The table below lists the lattice parameter a, formation energy, shear modulus and elastic constant C33 of 9 crystals of space group R3m that contain sulfur, calculated at the SevenNet-0+D3(BJ) level with SevenNet 0.13.0.

| crystal | a (Å) | formation energy (eV/atom) | shear modulus (GPa) | C33 (GPa) |
|---|---|---|---|---|
| Ga4TeSeS2 | 3.74 | −0.54 | 11.7 | 27.1 |
| Al4TeSeS2 | 3.69 | −0.64 | 12.1 | 42.1 |
| InSbTe2S | 4.08 | −0.33 | 7.5 | 55.1 |
| Mg2Zn5Te6S | 4.30 | −0.54 | 13.8 | 76.1 |
| Zn5Hg2Te6S | 4.30 | −0.33 | 11.0 | 78.5 |
| MgCdS2 | 4.06 | −1.09 | 17.8 | 96.4 |
| Zn5Te2Se2S | 4.08 | −0.57 | 18.3 | 97.7 |
| Zn2Cd2SeS3 | 3.99 | −0.70 | 17.3 | 111.3 |
| Mg2Zn3Cd2S7 | 3.94 | −0.97 | 21.6 | 111.8 |

There is a general tendency for the formation energy to be lower where the shear modulus is higher. Zn5Te2Se2S and Zn2Cd2SeS3 are an exception: the shear modulus of Zn5Te2Se2S is higher (18.3 GPa against 17.3 GPa), but its formation energy of −0.57 eV/atom is higher than that of Zn2Cd2SeS3 (−0.70 eV/atom).